We ran LDA calculations in SIESTA on 13 films that contain indium and collected their electron affinity, band gap and ionisation energy in the table below. Keep in mind that the geometries were taken from a PBEsol relaxation done beforehand.

| crystal | crystal structure | film | electron affinity (eV) | band gap (eV) | ionisation energy (eV) |
|---|---|---|---|---|---|
| In3Sb2As(11-20) | P3m1 | 4.5 Å | 3.8 | 1.248 | 5.018 |
| GaInP2(11-20) | P3m1 | 4.0 Å | 3.9 | 1.807 | 5.676 |
| AlIn2Sb3(11-20) | P3m1 | 9.1 Å | 4.0 | 0.790 | 4.762 |
| InTlS2(11-20) | P6_3/mmc | 5.7 Å | 4.0 | 0.930 | 4.905 |
| In2AsP(11-20) | R3m | 8.5 Å | 4.0 | 1.122 | 5.154 |
| AlGaInAs3(11-20) | P3m1 | 8.2 Å | 4.1 | 1.105 | 5.212 |
| AlGa2In2P5(11-20) | R3m | 7.9 Å | 4.2 | 1.233 | 5.411 |
| ScInO3(100) | C2/m | 23.0 Å | 4.3 | 2.021 | 6.328 |
| InSb(110) | zinc blende | 6.9 Å | 4.5 | 0.163 | 4.690 |
| MgGaInO4(11-20) | R3m | 6.7 Å | 4.5 | 1.780 | 6.314 |
| GaInO3(0001) | R-3 | 9.4 Å | 4.8 | 1.927 | 6.759 |
| Al3In2SbAs4(11-20) | R3m | 6.3 Å | 4.9 | 0.342 | 5.241 |
| InF3(11-20) | R-3c | 10.8 Å | 7.1 | 2.612 | 9.745 |

Crystals with a larger band gap tend to have a higher ionisation energy as well, though this is a tendency and not a strict rule. For In3Sb2As(11-20) and Al3In2SbAs4(11-20) the rule breaks down. The band gap is 1.248 eV for In3Sb2As(11-20) and 0.342 eV for Al3In2SbAs4(11-20), while the ionisation energy is 5.018 eV for In3Sb2As(11-20) and 5.241 eV for Al3In2SbAs4(11-20), so the ionisation energy of In3Sb2As(11-20) is lower.